Computed band gap and effective hole mass of crystals that contain oxygen

The values below were calculated, not measured. They cover band gap and effective hole mass for 8 crystals that contain oxygen and were obtained with LDA in GPAW.

```json
[
  {"crystal": "ZrTiPb2O6", "structure": "P4/mmm", "band gap (eV)": 1.6, "hole mass (mₑ)": 0.4},
  {"crystal": "Ba2SrTi3O9", "structure": "P-3m1", "band gap (eV)": 1.8, "hole mass (mₑ)": 1.1},
  {"crystal": "BaSrTe2O6", "structure": "Pm", "band gap (eV)": 1.9, "hole mass (mₑ)": 0.6},
  {"crystal": "Ta2O5", "structure": "Pmm2", "band gap (eV)": 2.0, "hole mass (mₑ)": 1.8},
  {"crystal": "SnPbBi2O6", "structure": "R3", "band gap (eV)": 2.0, "hole mass (mₑ)": 1.3},
  {"crystal": "WAs2O7", "structure": "P2_1/c", "band gap (eV)": 2.6, "hole mass (mₑ)": 2.0},
  {"crystal": "BaCaHf2O6", "structure": "P4mm", "band gap (eV)": 3.4, "hole mass (mₑ)": 1.7},
  {"crystal": "YAlO3", "structure": "R-3", "band gap (eV)": 4.7, "hole mass (mₑ)": 1.6}
]
```

On the whole, a larger band gap went with a larger effective hole mass in this table. Against this tendency, YAlO3 had a larger band gap than Ta2O5 (4.7 eV and 2.0 eV) but a smaller effective hole mass (1.6 mₑ and 1.8 mₑ). At the top of the range in band gap stood YAlO3 with 4.7 eV, and at the bottom ZrTiPb2O6 with 1.6 eV. As is usual for LDA, the band gaps here are expected to be smaller than measured.